Listed here are the work function and density of states near the Fermi level of 6 films that contain molybdenum. All values were obtained from PBEsol calculations run in GPAW with local orbitals. The crystal structures had been relaxed beforehand with r2SCAN, a different method from the one used here.

```
crystal          crystal structure    film  work function (eV)  DOS within 0.2 eV of the Fermi level (states/eV per atom)
W2MoSi4Ge2(010)               C2/m   9.1 Å                4.49                                                        0.5
WMoSi3Ge(010)                 Amm2   4.6 Å                4.53                                                        0.6
Nb2MoSi6(001)                 C222   6.5 Å                4.04                                                        0.9
MoSiGe(010)                   Fdd2   4.4 Å                4.47                                                        0.8
LiMoC2(11-20)                 R-3m   4.6 Å                4.82                                                        0.5
MoAsP(010)                  Cmc2_1  22.9 Å                4.77                                                        0.3
```

Work function and density of states near the Fermi level run roughly against each other: the crystals with a larger work function mostly have a lower density of states near the Fermi level. A counterexample is given by WMoSi3Ge(010) and W2MoSi4Ge2(010). Although WMoSi3Ge(010) has the larger work function (4.53 eV against 4.49 eV), a higher density of states near the Fermi level is obtained for it (0.6 states/eV per atom against 0.5 states/eV per atom). The density of states near the Fermi level of W2MoSi4Ge2(010) (0.5 states/eV per atom) and that of MoSiGe(010) (0.8 states/eV per atom) differ clearly, even though their work function is almost the same (4.49 eV and 4.47 eV). The lowest density of states near the Fermi level is obtained for MoAsP(010) (0.3 states/eV per atom) and the highest density of states near the Fermi level for Nb2MoSi6(001) (0.9 states/eV per atom).